The table below lists the elastic constant C33, bulk modulus, Poisson's ratio and elastic constant C44 of 8 crystals of space group P4_2/mmc, as calculated with PBEsol in VASP 6.6.1.

| crystal | C33 (GPa) | bulk modulus (GPa) | Poisson's ratio | C44 (GPa) |
|---|---|---|---|---|
| PtTe | 212 | 96.4 | 0.4234 | 10 |
| AgO | 226 | 122.4 | 0.4585 | 5 |
| PdS | 248 | 115.5 | 0.4175 | 13 |
| PtS | 327 | 149.1 | 0.3948 | 28 |
| CuO | 372 | 163.7 | 0.4319 | 10 |
| NiO | 462 | 210.7 | 0.3769 | 43 |
| TaW3 | 523 | 290.7 | 0.3274 | 76 |
| ReW3 | 608 | 335.2 | 0.3181 | 107 |

- A higher elastic constant C33 is usually accompanied by a higher bulk modulus in this table.
- Not every crystal fits. PdS has a higher elastic constant C33 than AgO (248 GPa against 226 GPa), but a lower bulk modulus (115.5 GPa against 122.4 GPa).
- The extremes of the elastic constant C33 in this set are ReW3, at 608 GPa, and PtTe, at 212 GPa, the former being the highest and the latter the lowest.